### Transverse speed of sound and shear modulus of crystals of three elements

For 12 crystals of three elements, we compute the transverse speed of sound and shear modulus with MACE-MPA-0, using MACE, and collect the results in the table below.

\begin{tabular}{lrr}
\hline
crystal & transverse speed of sound (km/s) & shear modulus (GPa) \\
\hline
ZrTi4N5 (Immm) & 4.9 & 139.2 \\
TaAl6W (C2/m) & 3.8 & 106.2 \\
TiTaN2 (Imm2) & 3.8 & 147.9 \\
Si2SnN4 (P2\_1/m) & 3.7 & 61.0 \\
Zr2HfN3 (I4/mmm) & 3.7 & 127.6 \\
IrMo3O8 (P2/m) & 3.1 & 68.0 \\
CoNiCu2 (Pmmm) & 2.8 & 68.3 \\
Zr6TiTe2 (P-62m) & 2.4 & 40.8 \\
CoCu2Mo (P4mm) & 2.3 & 49.5 \\
CoNiSn2 (P-3m1) & 2.2 & 40.4 \\
CuAu5Sn6 (C2/m) & 1.3 & 16.6 \\
InAg7O4 (C2/m) & 0.5 & 1.6 \\
\hline
\end{tabular}

The transverse speed of sound ranges from 0.5 km/s for InAg7O4 up to 4.9 km/s for ZrTi4N5. As a rule, the table shows a higher transverse speed of sound for crystals whose shear modulus is higher. CoNiCu2 does not follow this trend. Its shear modulus is higher than that of Si2SnN4 (68.3 GPa against 61.0 GPa), but its transverse speed of sound is lower (2.8 km/s against 3.7 km/s). For the transverse speed of sound, we find a mean of 4.0 km/s among the 4 crystals that contain nitrogen and a mean of 2.3 km/s among the others.